**The layer spacing and energy above the bulk of sheets that contain selenium**

The table covers 13 sheets that contain selenium. Its columns give the layer spacing and energy above the bulk, as calculated with PET-OMat-S+D3(BJ) in UPET.

| crystal | form | layer spacing (Å) | energy above the bulk (J/m²) |
|---|---|---|---|
| Ga3SeS2 | 3 layers | 7.798 | 0.3 |
| GaSe | 3 layers | 7.930 | 0.3 |
| Ga2SeS | 3 layers | 7.834 | 0.3 |
| Ga3In3Te2Se4 | 2 layers | 8.318 | 0.3 |
| GaIn3Se3S | 3 layers | 8.151 | 0.3 |
| Sn2TeSe2S | 2 layers | 6.392 | 0.4 |
| GaInSe3 | 2 layers | 9.493 | 0.4 |
| ZrHfSeS3 | 2 layers | 5.852 | 0.4 |
| ZrHf2Se6 | 3 layers | 6.066 | 0.5 |
| As4Se3S3 | 2 layers | 6.525 | 0.5 |
| W2MoSeS5 | 2 layers | 6.197 | 0.5 |
| W2SeS3 | 4 layers | 6.215 | 0.6 |
| Pt4SeS7 | 3 layers | 4.778 | 0.6 |

Of the crystals in the table, GaInSe3 has the largest layer spacing, at 9.493 Å. Pt4SeS7 has the smallest, at 4.778 Å. The energy above the bulk and the layer spacing tend to move in opposite directions. A higher energy above the bulk usually goes with a smaller layer spacing. GaInSe3 goes against this tendency when set beside Ga3SeS2. Its energy above the bulk is higher (0.4 J/m² against 0.3 J/m²). Its layer spacing is larger (9.493 Å against 7.798 Å). Averaged over the 6 crystals that contain gallium, the layer spacing is 8.254 Å. Averaged over the others, it is 6.004 Å.